C-axis Drude plasma energy, density of states near the Fermi level and mean nearest-neighbour distance of crystals of two elements

Each row is one of 11 crystals of two elements, with its calculated c-axis Drude plasma energy, density of states near the Fermi level and mean nearest-neighbour distance. The method was PBE+D3(BJ), and the program was VASP.

| crystal | c-axis Drude plasma energy (eV) | DOS within 0.2 eV of the Fermi level (states/eV per atom) | mean nearest-neighbour distance (Å) |
|---|---|---|---|
| IrTe2 (CdI2 type) | 4.311 | 0.57 | 2.66 |
| CaSi2 (R-3m) | 2.882 | 0.23 | 2.61 |
| VS2 (CdI2 type) | 2.715 | 0.68 | 2.33 |
| TaS2 (CdI2 type) | 2.523 | 0.47 | 2.47 |
| NbSe2 (R-3m) | 2.309 | 0.59 | 2.60 |
| ZrTe2 (CdI2 type) | 2.168 | 0.34 | 2.89 |
| SbI2 (I4/mmm) | 2.103 | 0.53 | 3.29 |
| VTe2 (CdI2 type) | 1.986 | 0.67 | 2.68 |
| MoCl (R-3m) | 1.248 | 1.02 | 2.46 |
| NbTe2 (R3m) | 0.815 | 0.90 | 2.79 |
| TaO2 (R3m) | 0.434 | 0.91 | 2.08 |

C-axis Drude plasma energy and density of states near the Fermi level run in opposite directions, as a rule. A higher c-axis Drude plasma energy mostly comes with a lower density of states near the Fermi level. Exceptions exist. Take VS2: its c-axis Drude plasma energy, 2.715 eV, is higher than that of SbI2, 2.103 eV. Yet its density of states near the Fermi level, 0.68 states/eV per atom, is higher than that of SbI2, 0.53 states/eV per atom. At the top for c-axis Drude plasma energy stands IrTe2, with 4.311 eV. At the bottom stands TaO2, with 0.434 eV.